For 14 crystals that contain strontium the table gives formation energy and mean nearest-neighbour distance, each value calculated at the MACE-MPA-0 level with MACE.

```
crystal              formation energy (eV/atom)  mean nearest-neighbour distance (Å)
Sr3Ca5 (I4/mmm)                            0.02                                4.046
SrCaCd4Sb4 (C2/m)                         −0.49                                2.988
Cs5Sr2As3 (I4/mmm)                        −0.53                                3.558
BaSrMg4Bi4 (P-3m1)                        −0.60                                3.076
Sr2TaAlTe6 (C2/m)                         −0.72                                2.882
SrSnP (P4/nmm)                            −0.76                                2.660
SrLi4Se2I2 (P4/mmm)                       −1.37                                2.725
Sr2Zr2TeSe5 (Amm2)                        −1.42                                2.824
SrZrSnPbO6 (P4/mmm)                       −2.44                                2.240
SrTaNO2 (I4/mcm)                          −2.48                                2.167
Sr2AlSbO6 (Fm-3m)                         −2.67                                2.111
BaSrTaSnO6 (P4/mmm)                       −2.69                                2.205
Sr2CeSnO6 (P4/mmm)                        −2.77                                2.273
Ba4SrZr5O15 (Cmmm)                        −3.37                                2.292
```

Of all the crystals here, the formation energy is highest for Sr3Ca5 (0.02 eV/atom) and lowest for Ba4SrZr5O15 (−3.37 eV/atom). Looking across the table, a larger mean nearest-neighbour distance tends to come with a higher formation energy. The tendency does not hold for every pair. Ba4SrZr5O15 has the larger mean nearest-neighbour distance (2.292 Å against 2.167 Å for SrTaNO2), yet its formation energy of −3.37 eV/atom is lower than that of SrTaNO2, at −2.48 eV/atom.